For 13 crystals of space group P3_121, the volume per atom and density were calculated with PET-MAD-S 1.6, using UPET, and the results are collected in the table. The column of mean atomic mass comes from the formula, not from the calculations.

```
crystal  volume per atom (Å³)  density (g/cm³)  mean atomic mass (u)
Te                     36.518             5.80                127.60
TiO2                   19.749             2.24                 26.62
CdF2                   12.829             6.49                 50.14
SnO2                   16.742             4.98                 50.24
AlSbO4                 15.526             3.79                 35.46
GeO2                   13.685             4.23                 34.88
GaAsO4                 13.755             4.20                 34.77
GeSe2                  27.314             4.67                 76.86
SiO2                   12.646             2.63                 20.03
CdTe                   31.373             6.35                120.00
GeS2                   23.407             3.23                 45.58
AlNO4                   9.874             2.94                 17.50
S                      27.612             1.93                 32.06
```

The volume per atom spans from 9.874 Å³ for AlNO4 to 36.518 Å³ for Te. The volume per atom and the mean atomic mass move mostly in the same direction: a larger volume per atom usually goes with a higher mean atomic mass. The tendency does not hold for TiO2 compared with CdF2. With 19.749 Å³ its volume per atom is larger than the 12.829 Å³ of CdF2, while its mean atomic mass of 26.62 u is lower than 50.14 u. GeSe2 and S sit almost level in volume per atom (27.314 Å³ and 27.612 Å³), while their mean atomic mass values, 76.86 u and 32.06 u, are well apart.